**On the longitudinal speed of sound, volume per atom and elastic constant C12 of crystals of two elements**

In the table that follows, 8 crystals of two elements are listed together with their longitudinal speed of sound, volume per atom and elastic constant C12, as calculated with PET-MAD-S 1.6+D3(BJ) in UPET. No calculation enters the mean atomic mass, which is fixed by the formula of each crystal.

```
crystal	longitudinal speed of sound (km/s)	mean atomic mass (u)	volume per atom (Å³)	C12 (GPa)
CdTe (zinc blende)	3.1	120.00	34.511	36.0
InP (wurtzite)	4.7	72.90	25.354	52.2
Mg2Sn (antifluorite)	5.0	55.77	25.125	26.4
AlAs (wurtzite)	5.8	50.95	22.614	48.8
TaAs (I4_1md)	4.8	127.94	17.025	110.9
GeC (P3m1)	8.0	42.32	11.805	92.0
SiC (zinc blende)	11.6	20.05	10.237	131.7
Ge3N4 (Fd-3m)	8.4	39.13	9.775	166.6
```

At one end of the range lies SiC, with a longitudinal speed of sound of 11.6 km/s, and at the other end lies CdTe, with a longitudinal speed of sound of 3.1 km/s. In general, a higher longitudinal speed of sound is accompanied by a lower mean atomic mass, although the relation is not strict. The tendency does not hold for TaAs and CdTe. Here TaAs has the higher longitudinal speed of sound (4.8 km/s, against 3.1 km/s for CdTe), but its mean atomic mass, 127.94 u, is higher than the 120.00 u found for CdTe.